Calculated mean nearest-neighbour distance and density of states near the Fermi level, crystals of space group Cmmm

Below are mean nearest-neighbour distance and density of states near the Fermi level for 11 crystals of space group Cmmm. All numbers come from our own rev-vdW-DF2 calculations in VASP.

| crystal | mean nearest-neighbour distance (Å) | DOS within 0.2 eV of the Fermi level (states/eV per atom) |
|---|---|---|
| Nb3Pd | 2.7766 | 0.850 |
| YAuH4 | 1.7872 | 0.082 |
| CdHgH2F2 | 2.0949 | 0.165 |
| CdCuH2F2 | 1.9103 | 0.248 |
| FeAgH4 | 1.7079 | 0.518 |
| NaFeH4 | 1.7007 | 0.510 |
| ZrTaCo4Si4 | 2.3432 | 0.482 |
| Ta5W | 2.8097 | 1.137 |
| Ta5V | 2.7732 | 1.467 |
| GaAuH4 | 1.6095 | 0.014 |
| Nb3Cu | 2.7169 | 0.833 |

The mean nearest-neighbour distance spans from 1.6095 Å for GaAuH4 to 2.8097 Å for Ta5W. The table shows the mean nearest-neighbour distance mostly following the density of states near the Fermi level: higher density of states near the Fermi level, larger mean nearest-neighbour distance. Compare FeAgH4 with CdHgH2F2: the density of states near the Fermi level of FeAgH4 is higher (0.518 states/eV per atom against 0.165 states/eV per atom), and still its mean nearest-neighbour distance is smaller, at 1.7079 Å against 2.0949 Å.